### Elastic constant C12, longitudinal speed of sound and shear modulus of crystals of space group R3 that contain oxygen

Using UPET with PET-OMat-S, we computed the elastic constant C12, longitudinal speed of sound and shear modulus of 8 crystals of space group R3 that contain oxygen, and the table reports the results. The mean atomic mass in the table is not a result of the calculations but follows directly from the formula.

| crystal | mean atomic mass (u) | C12 (GPa) | longitudinal speed of sound (km/s) | shear modulus (GPa) |
|---|---|---|---|---|
| MgCdWGeO6 | 48.9 | 91.3 | 5.063 | 43.1 |
| LaScBi2O6 | 69.8 | 92.2 | 3.860 | 23.0 |
| ScFeBi2O6 | 61.5 | 105.0 | 4.703 | 48.4 |
| TiIn3O6 | 48.8 | 122.5 | 5.716 | 54.0 |
| AlFe2SbO6 | 35.6 | 137.6 | 7.094 | 79.4 |
| InFe3O6 | 37.8 | 141.5 | 6.863 | 69.1 |
| Cr2AlGaO6 | 29.7 | 142.0 | 8.383 | 109.6 |
| ScAl2RuO6 | 29.6 | 175.8 | 7.841 | 80.6 |

Of all entries, ScAl2RuO6 shows the highest elastic constant C12 and MgCdWGeO6 the lowest, at 175.8 GPa and 91.3 GPa respectively. In general, the elastic constant C12 is higher where the shear modulus is higher, with some exceptions. Compared with LaScBi2O6, MgCdWGeO6 has a higher shear modulus (43.1 GPa versus 23.0 GPa) but an elastic constant C12 that is lower (91.3 GPa versus 92.2 GPa), contrary to the general tendency. For AlFe2SbO6 and ScAl2RuO6, the shear modulus is nearly the same, 79.4 GPa and 80.6 GPa, whereas the elastic constant C12 differs clearly, 137.6 GPa compared with 175.8 GPa. Averaged over the 3 crystals that contain aluminium, the elastic constant C12 is 151.8 GPa. For the remaining crystals, the average is 110.5 GPa.